Collected below are the density, formation energy and mean nearest-neighbour distance of 8 crystals that contain sulfur, obtained from PET-OMat-S calculations carried out with UPET. The column for mean atomic mass stands apart from the others, being derived from the formula rather than calculated.

```json
[
  {"crystal": "KFeS2 (C2/c)", "density (g/cm³)": 2.739, "mean atomic mass (u)": 40, "formation energy (eV/atom)": -0.78, "mean nearest-neighbour distance (Å)": 2.44},
  {"crystal": "AlAgS2 (P6_3/mmc)", "density (g/cm³)": 4.108, "mean atomic mass (u)": 50, "formation energy (eV/atom)": -0.73, "mean nearest-neighbour distance (Å)": 2.39},
  {"crystal": "MgSnSeS (R3m)", "density (g/cm³)": 4.565, "mean atomic mass (u)": 64, "formation energy (eV/atom)": -0.82, "mean nearest-neighbour distance (Å)": 2.77},
  {"crystal": "V2NiS4 (C2/m)", "density (g/cm³)": 4.649, "mean atomic mass (u)": 41, "formation energy (eV/atom)": -0.82, "mean nearest-neighbour distance (Å)": 2.33},
  {"crystal": "Zn3CdSe2S2 (Pm)", "density (g/cm³)": 4.721, "mean atomic mass (u)": 66, "formation energy (eV/atom)": -0.71, "mean nearest-neighbour distance (Å)": 2.41},
  {"crystal": "Sn4SeS3 (Pm-3m)", "density (g/cm³)": 5.247, "mean atomic mass (u)": 81, "formation energy (eV/atom)": -0.42, "mean nearest-neighbour distance (Å)": 2.95},
  {"crystal": "NiS (R3m)", "density (g/cm³)": 5.473, "mean atomic mass (u)": 45, "formation energy (eV/atom)": -0.35, "mean nearest-neighbour distance (Å)": 2.25},
  {"crystal": "BiS2 (C2/m)", "density (g/cm³)": 5.987, "mean atomic mass (u)": 91, "formation energy (eV/atom)": -0.26, "mean nearest-neighbour distance (Å)": 2.45}
]
```

Where the density is higher, the formation energy is usually higher too. The tendency is not without exceptions. Thus V2NiS4 has a higher density than AlAgS2 (4.649 g/cm³ against 4.108 g/cm³), yet its formation energy is lower: -0.82 eV/atom compared with -0.73 eV/atom.